Below are calculated values of the maximum zone-centre phonon frequency without LO shift and formation energy for 19 crystals of space group P-6m2. The method is rVV10, and the program is the unnamed code.

| crystal | max. phonon at Γ, no LO shift (cm⁻¹) | formation energy (eV/atom) |
|---|---|---|
| ScPbAsI2 | 290 | -0.63 |
| KGaSeS | 331 | -0.33 |
| CdSnS2 | 288 | -0.41 |
| ZnSnTe2 | 205 | -0.15 |
| TaSnS4 | 369 | -0.64 |
| ReSnS4 | 382 | -0.24 |
| InBN2 | 874 | 1.18 |
| BeSnS2 | 623 | -0.67 |
| ScPbAsBr2 | 306 | -0.73 |
| ScPbPCl2 | 393 | -0.85 |
| AlBN2 | 1204 | -0.52 |
| ZnPbS2 | 325 | -0.53 |
| LuPbAsI2 | 231 | -0.60 |
| Zr3WTe8 | 219 | -0.50 |
| MoSe2 | 331 | -0.58 |
| YPbPI2 | 340 | -0.71 |
| YPbAsI2 | 254 | -0.65 |
| BeHgS2 | 708 | -0.41 |
| InS | 277 | -0.62 |

For these crystals, the maximum zone-centre phonon frequency without LO shift and the formation energy appear unrelated. The formation energy of InBN2 is 1.18 eV/atom, the highest in the table. The formation energy of ScPbPCl2 is -0.85 eV/atom, the lowest.